# Computed formation energy, maximum atomic spin moment and volume per atom of selected crystals of space group P6_3/mcm

Calculations with PBE in VASP 6.6.1 supplied the formation energy, maximum atomic spin moment and volume per atom shown below for 16 crystals of space group P6_3/mcm.

<table>
<tr><th>crystal</th><th>formation energy (eV/atom)</th><th>max. spin moment of an atom (μB)</th><th>volume per atom (Å³)</th></tr>
<tr><td>Zr3V2Ge3</td><td>-0.662</td><td>0.0</td><td>17.4</td></tr>
<tr><td>V5Si3B</td><td>-0.640</td><td>0.0</td><td>12.1</td></tr>
<tr><td>La5CoGe3</td><td>-0.584</td><td>0.0</td><td>28.2</td></tr>
<tr><td>La5CoPb3</td><td>-0.498</td><td>0.0</td><td>32.1</td></tr>
<tr><td>V5Ge3B</td><td>-0.459</td><td>0.0</td><td>12.8</td></tr>
<tr><td>Ta2V3Si3C</td><td>-0.448</td><td>0.0</td><td>13.5</td></tr>
<tr><td>Fe5Si3</td><td>-0.384</td><td>1.8</td><td>11.4</td></tr>
<tr><td>La5MnPb3</td><td>-0.369</td><td>3.4</td><td>32.4</td></tr>
<tr><td>Hf3Mn2Ga3</td><td>-0.333</td><td>2.7</td><td>16.9</td></tr>
<tr><td>V3Fe2Ge3C</td><td>-0.309</td><td>1.8</td><td>12.3</td></tr>
<tr><td>Co2NiAs3</td><td>-0.270</td><td>0.0</td><td>14.0</td></tr>
<tr><td>Cr3Ni2Ge3C</td><td>-0.114</td><td>0.7</td><td>11.8</td></tr>
<tr><td>V2Mn3Ga3</td><td>-0.018</td><td>3.1</td><td>14.7</td></tr>
<tr><td>Mn5In3B</td><td>0.186</td><td>3.2</td><td>15.6</td></tr>
<tr><td>Cr5Ga3Ag</td><td>0.215</td><td>2.8</td><td>14.3</td></tr>
<tr><td>Zr2V3Pb4</td><td>0.227</td><td>2.1</td><td>21.5</td></tr>
</table>

The formation energy ranges from -0.662 eV/atom for Zr3V2Ge3 to 0.227 eV/atom for Zr2V3Pb4. A higher formation energy generally goes with a larger maximum atomic spin moment in this table, with some exceptions. Compared with La5MnPb3, Zr2V3Pb4 has the higher formation energy (0.227 eV/atom against -0.369 eV/atom) and yet the smaller maximum atomic spin moment (2.1 μB against 3.4 μB). A further exception is found in Co2NiAs3 and Fe5Si3. Although the formation energy of Co2NiAs3 is higher, at -0.270 eV/atom compared with -0.384 eV/atom, its maximum atomic spin moment (0.0 μB) is smaller than that of Fe5Si3 (1.8 μB). Splitting the table gives a mean formation energy of -0.045 eV/atom for the 3 crystals that contain gallium and of -0.333 eV/atom for all others. PBE usually gives volumes slightly larger than measured, and so densities slightly too low.